# Formation energy and minimum direct gap of crystals that contain nitrogen: Calculated Values

The formation energy and minimum direct gap of 10 crystals that contain nitrogen were computed in Quantum ESPRESSO 7.5 at the LDA level and are listed here.

| crystal | formation energy (eV/atom) | minimum direct gap (eV) |
|---|---|---|
| MgSiN2 (Pna2_1) | -1.527 | 4.746 |
| NaCNO (R3m) | -1.081 | 4.493 |
| YAlGa2N4 (Pm) | -1.174 | 2.246 |
| ScGaInN3 (P3m1) | -0.861 | 1.845 |
| Y2ScInN4 (R3m) | -1.601 | 1.383 |
| Sc3Ga2N5 (C2/m) | -1.480 | 1.381 |
| YAlIn2N4 (P2/m) | -0.779 | 1.013 |
| Sc2InN3 (C2/m) | -1.531 | 0.963 |
| ScAlN2 (P4/mmm) | -1.790 | 0.524 |
| InB2PN2 (P3m1) | -0.293 | 0.490 |

The minimum direct gap ranges from 0.490 eV for InB2PN2 to 4.746 eV for MgSiN2. The minimum direct gap does not follow the formation energy in any clear way here.